## Arsenic-doped crystals that contain titanium: distance to the site's neighbours and change in volume per atom

Using HSE06 as implemented in the unnamed code, we obtain the distance to the site's neighbours and change in volume per atom of 9 arsenic-doped crystals that contain titanium, shown in the table.

```
crystal	crystal structure	defect	mean distance to neighbours (Å)	change in volume (%)
PbTiO3	P4mm	As-doped, cell of 30 atoms	2.3788	7.2
TiFe4Si3	P4/mmm	As-doped, cell of 32 atoms	2.3799	1.0
BaTiO3	Amm2	As-doped, cell of 40 atoms	2.3925	6.7
TiZnO3	R3c	As-doped, cell of 40 atoms	2.4165	5.7
TiO2	I4_1/amd	As-doped, cell of 30 atoms	2.4307	6.4
Ti6SiGe2	P-62m	As-doped, cell of 54 atoms	2.5755	0.1
Ti2CuSb3	P-4m2	As-doped, cell of 24 atoms	2.7307	-1.4
Zr3Ti3SiGe2	P-62m	As-doped, cell of 54 atoms	2.8001	-0.2
Ti	hcp	As-doped, cell of 36 atoms	2.8444	-1.1
```

In most cases, the crystal with the larger change in volume per atom has the smaller distance to the site's neighbours. As-doped TiO2 departs from this trend: its change in volume per atom is larger than that of As-doped TiFe4Si3 (6.4 % against 1.0 %), yet its distance to the site's neighbours is larger (2.4307 Å against 2.3799 Å). The largest distance to the site's neighbours belongs to As-doped Ti, with 2.8444 Å. At the other end, the distance to the site's neighbours of As-doped PbTiO3 is smallest, with 2.3788 Å. The mean distance to the site's neighbours is 2.4046 Å among the 4 crystals that contain oxygen and 2.6661 Å among the others.